## Calculated minimum direct gap and electron affinity of films with (110) faces

The following table gives minimum direct gap and electron affinity for each of 10 films with (110) faces, as calculated at the RPBE level in VASP. Structural relaxation had been done separately, with PBE, prior to the calculations reported here.

```
crystal        crystal structure                     film  minimum direct gap (eV)  electron affinity (eV)
SiO2(110)                 rutile                   15.0 Å                     3.76                   4.012
BeSiN2(110)                I-42d                    5.8 Å                     3.08                   3.122
K3Ag2Cl5(110)                  –  11 Å, Ag at the surface                     2.48                   4.478
TiSiO4(110)               I4_1md                    8.8 Å                     2.32                   5.308
CdTe(110)            zinc blende                    9.3 Å                     1.49                   3.758
SiGe(110)            zinc blende          7.9 Å, H-capped                     1.34                   3.243
InBi(110)            zinc blende                    4.8 Å                     1.10                   3.534
PbSe(110)              rock salt                   13.2 Å                     1.04                   3.567
ScN(110)               rock salt                    9.6 Å                     0.85                   2.720
HfSiO4(110)                F-43m                   11.7 Å                     0.71                   4.699
```

For these crystals, knowing the electron affinity says little about the minimum direct gap. Of all entries, HfSiO4(110) shows the smallest minimum direct gap, 0.71 eV, and SiO2(110) the largest, 3.76 eV.